# Results for crystals of space group P-3m1: elastic constant C12, entropy at 298 K and linear thermal expansion coefficient at 300 K

Values of elastic constant C12, entropy at 298 K and linear thermal expansion coefficient at 300 K were calculated for 18 crystals of space group P-3m1 using PBEsol in VASP and are tabulated here. No calculation is needed for the mean atomic mass, which is fixed by the formula.

| crystal | C12 (GPa) | entropy at 298 K (J/(K·mol of atoms)) | mean atomic mass (u) | linear thermal expansion at 300 K (×10⁻⁶/K) |
|---|---|---|---|---|
| SrAl2Si2 | 41 | 26.9 | 39.6 | 11 |
| CuPdSb2 | 97 | 41.1 | 103.4 | 13 |
| ZrHf2C3 | 123 | 18.4 | 80.7 | 5 |
| ScIn2N3 | 112 | 21.4 | 52.8 | 10 |
| SrZn2N2 | 57 | 24.8 | 49.3 | 12 |
| Si3Sn | 53 | 26.0 | 50.7 | 3 |
| Mg3Bi2 | 36 | 41.9 | 98.2 | 19 |
| CaMg2As2 | 36 | 30.8 | 47.7 | 14 |
| YSc2N3 | 100 | 17.1 | 36.8 | 8 |
| MgPb2S3 | 42 | 38.8 | 89.1 | 18 |
| Al2GaN3 | 120 | 13.4 | 27.6 | 8 |
| K2PtC2 | 18 | 33.1 | 59.5 | 21 |
| Y2O3 | 149 | 21.0 | 45.2 | 11 |
| CdPb2SeS2 | 50 | 44.7 | 111.7 | 19 |
| SrCd2P2 | 38 | 36.3 | 74.9 | 13 |
| CaBe2As2 | 32 | 24.2 | 41.6 | 11 |
| SnPb2S3 | 31 | 43.9 | 104.9 | 21 |
| CuPtSb2 | 99 | 42.0 | 125.5 | 12 |

Y2O3 shows the highest elastic constant C12 in the table (149 GPa). The lowest elastic constant C12 belongs to K2PtC2 (18 GPa). Crystals with a higher elastic constant C12 tend to have a smaller linear thermal expansion coefficient at 300 K, though not without exception. Y2O3 is an exception to this: its elastic constant C12 is higher than that of Si3Sn (149 GPa against 53 GPa), yet its linear thermal expansion coefficient at 300 K is larger (11 ×10⁻⁶/K against 3 ×10⁻⁶/K). A further case concerns CdPb2SeS2 and CaBe2As2. Here CdPb2SeS2 has the higher elastic constant C12, 50 GPa against 32 GPa for CaBe2As2, and its linear thermal expansion coefficient at 300 K (19 ×10⁻⁶/K) is still larger than that of CaBe2As2 (11 ×10⁻⁶/K). A mean elastic constant C12 of 97 GPa is found for the 4 crystals that contain nitrogen. The other crystals average 60 GPa.